### Computed elastic constant C13, Debye temperature, minimum optical phonon frequency and maximum zone-centre phonon frequency without LO shift of crystals of space group P3m1

Each row of the table is one of 9 crystals of space group P3m1. The columns hold elastic constant C13, Debye temperature, minimum optical phonon frequency and maximum zone-centre phonon frequency without LO shift, and these were computed in LAMMPS with rigid-ion Morse.

| crystal | C13 (GPa) | elastic Debye temperature (K) | min. optical phonon at Γ (cm⁻¹) | max. phonon at Γ, no LO shift (cm⁻¹) |
|---|---|---|---|---|
| MgCo7O8 | 95.49 | 382 | 44 | 656.0 |
| Mg3Co5O8 | 97.56 | 401 | 47 | 668.2 |
| Zn4SiGeO8 | 66.01 | 395 | 49 | 896.4 |
| MnZn5O6 | 111.26 | 365 | 49 | 657.6 |
| Zn5CoO6 | 117.26 | 381 | 56 | 657.2 |
| Mg4TiSiO8 | 61.43 | 538 | 70 | 879.8 |
| Mg5CoO6 | 101.75 | 446 | 70 | 684.0 |
| Mg4SiGeO8 | 64.84 | 561 | 87 | 886.7 |
| MgZnO2 | 110.31 | 419 | 136 | 637.2 |

Compare the columns for Debye temperature and elastic constant C13. Where the Debye temperature is higher, the elastic constant C13 is mostly lower. Mg5CoO6 and Zn4SiGeO8 go against this tendency. Mg5CoO6 has the higher Debye temperature of the two (446 K and 395 K), but its elastic constant C13 of 101.75 GPa is higher than that of Zn4SiGeO8, which is 66.01 GPa. MgZnO2 and MgCo7O8 also go against the tendency. With 419 K, the Debye temperature of MgZnO2 is higher than the 382 K of MgCo7O8. Its elastic constant C13, however, is higher, at 110.31 GPa compared with 95.49 GPa.